The table lists the defect formation energy and maximum gap near the Fermi level of 19 point defects in crystals that contain zirconium, all calculated with PBE+D3(BJ) in GPAW 26.7.0.

```
crystal      crystal structure                                                                       defect  defect formation energy (eV)  max. gap near the Fermi level (eV)
ZrSnSe4                  P-3m1                                   Se vacancy (site 1 of 4), cell of 35 atoms                         1.331                               0.228
ZrS2                 CdI2 type                                            Zr interstitial, cell of 28 atoms                         2.790                               0.290
ZrSn2S6                   C2/m                          S vacancy (next to 2 Sn and 1 Zr), cell of 26 atoms                         1.961                               0.304
ZrHfSnS6                  P3m1                                            Sn interstitial, cell of 37 atoms                         0.877                               0.313
ZrSn3S8                   C2/m                                             H interstitial, cell of 25 atoms                         0.119                               0.327
ZrSe2                CdI2 type                                             F interstitial, cell of 25 atoms                        -1.680                               0.327
ZrSnS4                    P3m1                                    S vacancy (site 1 of 4), cell of 23 atoms                         1.912                               0.455
ZrSnSeS3                  P3m1                                    S vacancy (site 3 of 3), cell of 23 atoms                         1.901                               0.455
ZrSeS                     P3m1                                           S-on-Se antisite, cell of 27 atoms                        -0.489                               0.463
ZrPCl                     P3m1  Zr interstitial, +0.8% biaxial strain in the (0001) plane, cell of 28 atoms                        -0.680                               0.492
ZrHfSe2S2                 P3m1                                             S interstitial, cell of 25 atoms                         1.092                               0.528
ZrHf3Se2S6                  Cm                             S-on-Se antisite (site 2 of 2), cell of 24 atoms                        -0.581                               0.567
ZrHf2SeS5                 P3m1                                                 Zr vacancy, cell of 35 atoms                         6.927                               0.588
Zr2Hf3S10                P-3m1                                   Hf vacancy (site 2 of 2), cell of 44 atoms                         7.369                               0.620
ZrHfSn2S8                 P3m1                                    S vacancy (site 2 of 8), cell of 35 atoms                         1.776                               0.638
Zr2Sn2Se5S3                 Cm                          Zr vacancy (next to 2 S and 4 Se), cell of 23 atoms                         6.714                               0.666
ZrHfS4                    P2/m                                          Hf-on-Zr antisite, cell of 24 atoms                        -0.038                               0.739
ZrHf2S6                  P-3m1                                           S-on-Zr antisite, cell of 36 atoms                         6.220                               0.881
ZrNCl                     R-3m                                             H interstitial, cell of 25 atoms                         1.319                               1.958
```

Across the table, the defect formation energy and the maximum gap near the Fermi level appear unrelated.